**Table of volume per atom and formation energy for crystals that contain tungsten**

The values below are calculated, not measured. They give the volume per atom and formation energy of 15 crystals that contain tungsten, from rVV10 runs in the unnamed code.

<table>
<tr><th>crystal</th><th>volume per atom (Å³)</th><th>formation energy (eV/atom)</th></tr>
<tr><td>WMoO6 (Amm2)</td><td>12.85</td><td>-2.1671</td></tr>
<tr><td>WO2 (fluorite)</td><td>10.26</td><td>-1.5892</td></tr>
<tr><td>ZrWS4 (P2/m)</td><td>20.38</td><td>-1.0890</td></tr>
<tr><td>NbW2S6 (Cm)</td><td>18.92</td><td>-0.9898</td></tr>
<tr><td>Ti2WSe6 (C2/m)</td><td>21.97</td><td>-0.7842</td></tr>
<tr><td>WSeS (R3m)</td><td>19.91</td><td>-0.6723</td></tr>
<tr><td>Ta2W2TeSe4S3 (P3m1)</td><td>21.65</td><td>-0.6468</td></tr>
<tr><td>WSn2S6 (P-3m1)</td><td>21.91</td><td>-0.4617</td></tr>
<tr><td>Nb3WTe4Se4 (P3m1)</td><td>25.13</td><td>-0.4535</td></tr>
<tr><td>PdWSe2S2 (Cm)</td><td>20.98</td><td>-0.3311</td></tr>
<tr><td>W2TeSe3 (Imm2)</td><td>22.78</td><td>-0.3228</td></tr>
<tr><td>VWTe3S (P3m1)</td><td>24.27</td><td>-0.2720</td></tr>
<tr><td>WTeS (P3m1)</td><td>22.44</td><td>-0.1772</td></tr>
<tr><td>PtWSe4 (P2/m)</td><td>22.59</td><td>-0.1677</td></tr>
<tr><td>Re3WTe4S4 (P3m1)</td><td>21.90</td><td>-0.1132</td></tr>
</table>

Nb3WTe4Se4 has the largest volume per atom in the table, 25.13 Å³. WO2 has the smallest, 10.26 Å³. Crystals with a higher formation energy mostly have a larger volume per atom as well. There are exceptions. Compare Re3WTe4S4 and Nb3WTe4Se4: formation energy -0.1132 eV/atom and -0.4535 eV/atom, volume per atom 21.90 Å³ and 25.13 Å³. Here the crystal with the higher formation energy has the smaller volume per atom, against the trend. Group the crystals that contain tellurium. There are 6 of them, with a mean volume per atom of 23.03 Å³. The others average 18.86 Å³.